Calculated change in volume per atom and distance to the site's neighbours of indium-doped crystals

Calculated values of the change in volume per atom and distance to the site's neighbours are reported here for 7 indium-doped crystals. All calculations were carried out in VASP at the PBEsol level.

```
crystal	crystal structure	defect	change in volume (%)	mean distance to neighbours (Å)
SrCd2As2	P-3m1	In-doped, cell of 30 atoms	1.1	2.739
CoSi	P2_13	In-doped, cell of 32 atoms	2.8	2.623
Cu	hcp	In-doped, +1.5% biaxial strain in the (0001) plane, cell of 36 atoms	0.9	2.619
Si7Sn	P-43m	In-doped, cell of 32 atoms	1.7	2.555
RbYCdN2	P-4m2	In-doped, cell of 30 atoms	2.0	2.232
Ge3Sn3N8	R-3m	In-doped, cell of 28 atoms	3.3	2.099
Si5SnN8	Pm	In-doped, cell of 28 atoms	5.0	2.060
```

Crystals with a larger change in volume per atom tend to have a smaller distance to the site's neighbours. This tendency is not followed by In-doped CoSi and In-doped Si7Sn. Although In-doped CoSi has the larger change in volume per atom (2.8 %, compared with 1.7 % for In-doped Si7Sn), its distance to the site's neighbours of 2.623 Å is larger than the 2.555 Å of In-doped Si7Sn.

The mean distance to the site's neighbours is 2.130 Å for the 3 crystals that contain nitrogen and 2.634 Å for all others. Of all entries, In-doped SrCd2As2 has the largest distance to the site's neighbours, at 2.739 Å, while In-doped Si5SnN8 has the smallest, at 2.060 Å.